The table below collects the density of states near the Fermi level, defect formation energy and maximum shift of a host atom for 11 point defects in crystals that contain silicon, computed with PBEsol in VASP.

```
crystal,crystal structure,defect,DOS within 0.4 eV of the Fermi level (states/eV per atom),defect formation energy (eV),max. shift of a host atom (Å)
TaSi4C5,P3m1,"C-on-Si antisite (site 3 of 4), cell of 40 atoms",0.19,3.9,0.26
Sr5Si3,I4/mcm,"Si vacancy (8-fold site), cell of 31 atoms",0.49,1.6,0.16
HfTiSi4,Amm2,"Ti vacancy, cell of 29 atoms",0.25,2.8,0.16
NiSi,Pnma,"Si-on-Ni antisite, cell of 32 atoms",0.33,1.6,0.15
NbSiC2,P6_3mc,"Nb interstitial, cell of 33 atoms",0.31,1.4,1.63
Ti3TaSi4,Pmmm,"Ta vacancy, cell of 31 atoms",0.61,1.3,0.11
YRu2Si2,I4/mmm,"Si vacancy, cell of 24 atoms",0.67,4.8,0.13
W2MoSi6,Fmmm,"Mo-on-Si antisite (next to 1 Mo, 5 Si and 4 W), cell of 27 atoms",0.30,3.7,0.16
FePdSi4,R-3m,"Pd-on-Fe antisite, cell of 24 atoms",0.32,0.7,0.16
Cd3Os4Si3,C2/m,"Cd-on-Os antisite (next to 5 Cd, 4 Os and 4 Si), cell of 30 atoms",0.52,-0.1,0.17
Si5Sn,P-3m1,"Si vacancy (site 2 of 5), cell of 35 atoms",0.19,1.2,1.99
```

Nothing in the table has a maximum shift of a host atom above that of the Si vacancy in Si5Sn, 1.99 Å, or below that of the Ta vacancy in Ti3TaSi4, 0.11 Å. There's a trend here: go to a higher density of states near the Fermi level and the maximum shift of a host atom tends to be smaller. Not every pair fits. With 0.52 states/eV per atom, the Cd-on-Os antisite in Cd3Os4Si3 has a higher density of states near the Fermi level than the Ti vacancy in HfTiSi4 (0.25 states/eV per atom), and still its maximum shift of a host atom of 0.17 Å is larger than that of the Ti vacancy in HfTiSi4, 0.16 Å. We take neutral defects, and the energies refer to atoms exchanged with the pure elements.